We begin with a table of 8 crystals of space group Cm and their density and Young's modulus. The values come from calculations with PBE+D3(BJ), carried out in the unnamed code.

```
crystal       density (g/cm³)  Young's modulus (GPa)
SiGeP2                  3.471                     78
P4SeS5                  3.158                     54
AlGaIn2TeSe3            5.085                     41
Bi2I5Br                 5.682                     15
In2SbBr                 5.443                     21
TaSn2SeS5               5.296                     51
Ta2Br5Cl3               5.267                     22
Cd3Br5Cl                4.996                     24
```

Crystals with a higher density tend to have a lower Young's modulus. The tendency is not without exceptions. Compare TaSn2SeS5 with Cd3Br5Cl: the density of TaSn2SeS5, 5.296 g/cm³, is higher than the 4.996 g/cm³ of Cd3Br5Cl, and yet the Young's modulus of TaSn2SeS5, 51 GPa, is higher than that of Cd3Br5Cl, 24 GPa. Although TaSn2SeS5 and Ta2Br5Cl3 differ little in density (5.296 g/cm³ against 5.267 g/cm³), their Young's moduli are clearly apart: 51 GPa against 22 GPa. The mean density is 5.347 g/cm³ for the 4 crystals that contain bromine, and 4.253 g/cm³ for those that do not. Of all the crystals listed, Bi2I5Br has the highest density, at 5.682 g/cm³. The lowest density belongs to P4SeS5, at 3.158 g/cm³.